# A table of silicon-doped crystals that contain oxygen: change in volume per atom and distance to the site's neighbours

For each of 9 silicon-doped crystals that contain oxygen, the table gives the change in volume per atom and distance to the site's neighbours, computed with SevenNet-l3i5 using the SevenNet 0.13.0 code.

| crystal | crystal structure | defect | change in volume (%) | mean distance to neighbours (Å) |
|---|---|---|---|---|
| NaNO3 | R-3c | Si-doped, cell of 30 atoms | 4.40 | 1.5797 |
| LuBO3 | R-3c | Si-doped, cell of 30 atoms | 1.88 | 1.6186 |
| Al2GaInO6 | Cm | Si-doped, cell of 30 atoms | 1.12 | 1.6627 |
| AlBO3 | R-3c | Si-doped, cell of 40 atoms | 1.70 | 1.6662 |
| ZrHf3O8 | Pmm2 | Si-doped, cell of 24 atoms | -1.65 | 1.6961 |
| MgAlInO4 | R3m | Si-doped, cell of 28 atoms | 0.29 | 1.7846 |
| AlBiO3 | R3c | Si-doped, cell of 40 atoms | -1.52 | 1.8328 |
| TiO2 | P4_2/mnm | Si-doped, cell of 24 atoms | -3.10 | 1.8363 |
| La3SbO3 | C2/m | Si-doped, cell of 28 atoms | -1.25 | 3.7861 |

Si-doped NaNO3 has the largest change in volume per atom in the table, 4.40 %, and Si-doped TiO2 the smallest change in volume per atom, -3.10 %. On the whole, crystals with a larger distance to the site's neighbours have a smaller change in volume per atom, though the rule is not strict.

The trend is not without exceptions. The distance to the site's neighbours of Si-doped La3SbO3 is larger than that of Si-doped ZrHf3O8, 3.7861 Å compared with 1.6961 Å, but the change in volume per atom of Si-doped La3SbO3 is larger: -1.25 % against -1.65 %. With a distance to the site's neighbours of 1.6662 Å, Si-doped AlBO3 nearly matches Si-doped ZrHf3O8 at 1.6961 Å, yet the two part company on change in volume per atom, with 1.70 % and -1.65 %.